Ionisation energy, electron affinity and band gap for a set of films with (110) faces

Using GPAW 26.7.0 and PBEsol+D3(BJ), we calculated the ionisation energy, electron affinity and band gap of 14 films with (110) faces, and the table that follows lists them for each crystal. The structures entering these calculations come from an earlier relaxation with PBEsol.

| crystal | crystal structure | film | ionisation energy (eV) | electron affinity (eV) | band gap (eV) |
|---|---|---|---|---|---|
| Na2HF(110) | P4/mmm | 4.7 Å | 4.61 | 0.72 | 3.891 |
| Be3Te2Se(110) | – | 12 Å, Se at the surface | 5.23 | 2.54 | 2.684 |
| CaGeN2(110) | I-42d | 3.8 Å | 4.40 | 2.74 | 1.663 |
| LiZnP(110) | – | 8 Å, Li at the surface | 4.05 | 2.77 | 1.276 |
| Be3Te2S(110) | – | 12 Å, S at the surface | 5.01 | 2.79 | 2.219 |
| AlN(110) | zinc blende | 7.7 Å | 5.53 | 3.20 | 2.337 |
| AlAgS2(110) | I-42d | 4.0 Å | 6.33 | 3.67 | 2.661 |
| GaN(110) | zinc blende | 9.5 Å | 5.87 | 4.19 | 1.679 |
| MgSiAs2(110) | I-42d | 4.2 Å | 5.38 | 4.26 | 1.123 |
| InCuSe2(110) | I-42d | 8.2 Å | 5.05 | 4.39 | 0.656 |
| MgCdSe2(110) | Pmn2_1 | 7.6 Å | 5.53 | 4.49 | 1.040 |
| AlAs(110) | – | 14 Å, As at the surface | 5.36 | 4.61 | 0.741 |
| Al7As5P2(110) | – | 14 Å, P at the surface | 5.41 | 4.69 | 0.716 |
| Sr2InPO6(110) | Fm-3m | 10.9 Å | 5.26 | 4.98 | 0.282 |

On the whole, the band gap falls as the electron affinity rises: where the electron affinity is larger, the band gap is usually smaller. Not every pair follows the trend. Compare AlAgS2(110) and CaGeN2(110): the electron affinity is 3.67 eV for AlAgS2(110) and 2.74 eV for CaGeN2(110), while the band gap is 2.661 eV and 1.663 eV, so here the band gap is larger for the crystal whose electron affinity is larger. Likewise, the band gap of AlN(110), 2.337 eV, is larger than that of LiZnP(110), 1.276 eV, even though the electron affinity of AlN(110) is larger (3.20 eV versus 2.77 eV). Of all the crystals here, Na2HF(110) has the largest band gap (3.891 eV), while Sr2InPO6(110) has the smallest (0.282 eV). Grouping the crystals gives the following means for the band gap: 0.758 eV for the 3 that contain phosphorus, and 1.881 eV for the remainder.